Crystals of space group R3m that contain sulfur: elastic constant C11, mean nearest-neighbour distance and elastic constant C12

In this exercise we examine 17 crystals of space group R3m that contain sulfur. The table reports their elastic constant C11, mean nearest-neighbour distance and elastic constant C12, each calculated with MACE-MPA-0 as implemented in MACE.

| crystal | C11 (GPa) | mean nearest-neighbour distance (Å) | C12 (GPa) |
|---|---|---|---|
| Mg5Te4S | 63.7 | 2.71 | 32.97 |
| InCdSbS | 66.4 | 2.65 | 32.25 |
| CdHg4TeS4 | 61.0 | 2.62 | 36.21 |
| Hf4SeS7 | 77.9 | 2.56 | 22.50 |
| ZnPbSeS | 51.6 | 2.54 | 27.07 |
| Pt3SnPbTeS | 45.5 | 2.52 | 51.41 |
| SrNb3S6 | 160.5 | 2.50 | 68.16 |
| Ge4TeS3 | 46.7 | 2.49 | 12.40 |
| Zn3Cd2Se2S3 | 84.4 | 2.45 | 43.60 |
| Zn3CdSe2S2 | 93.2 | 2.42 | 39.90 |
| CdZnS2 | 90.0 | 2.41 | 40.23 |
| Mg2Zn2CdS5 | 94.2 | 2.41 | 43.07 |
| Zn4CdTeS4 | 81.1 | 2.40 | 39.89 |
| Zn7Se3S4 | 109.8 | 2.39 | 43.29 |
| Zn4CdSeS4 | 96.7 | 2.39 | 46.40 |
| Be3CdTe2S2 | 86.8 | 2.34 | 41.27 |
| Al2CS | 227.8 | 2.04 | 88.54 |

Of the crystals in the table, Mg5Te4S has the largest mean nearest-neighbour distance, at 2.71 Å, and Al2CS the smallest, at 2.04 Å. On the whole, crystals with a larger mean nearest-neighbour distance have a lower elastic constant C11.

The tendency does not hold in every case. Compare SrNb3S6 and Zn4CdTeS4: the former has the larger mean nearest-neighbour distance (2.50 Å against 2.40 Å), but its elastic constant C11 is higher (160.5 GPa against 81.1 GPa). Consider, too, Mg5Te4S and Pt3SnPbTeS. Here Mg5Te4S has the larger mean nearest-neighbour distance, 2.71 Å against 2.52 Å, while its elastic constant C11 of 63.7 GPa is higher than that of Pt3SnPbTeS (45.5 GPa).

Calculations such as these cannot tell us whether every crystal listed can actually be made, and some are known only on paper.